This table covers 10 point defects in crystals that contain carbon. For each, the distance to the site's neighbours and change in volume per atom were computed with PBE. CP2K was used.

```
crystal	crystal structure	defect	mean distance to neighbours (Å)	change in volume (%)
HfNb3Al2C2	P3m1	25% Ga	3.0206	-0.172
Ti2GaC	P6_3/mmc	12.5% Pb	3.0166	1.790
Ti4CN3	Pmmm	16.7% Cl	2.4264	8.372
ZrNb2C3	P-3m1	8.33% O	2.3834	0.061
TaNbC	P2/m	25% Cl, +1% biaxial strain in the (001) plane	2.3479	3.718
HfC	rock salt	25% Nb	2.2992	-2.593
Ti2Ta3C5	C2/m	16.7% Nb	2.2251	0.157
VC	rock salt	25% Ti	2.1020	2.992
Si2GeC	P6_3mc	B-doped, cell of 32 atoms	2.0597	1.107
Si4SnC5	Cm	N-doped, cell of 30 atoms	1.9075	-0.603
```

The distance to the site's neighbours ranges from 1.9075 Å for N-doped Si4SnC5 to 3.0206 Å for HfNb3Al2C2 with 25% Ga. Between change in volume per atom and distance to the site's neighbours, no clear connection appears in this table.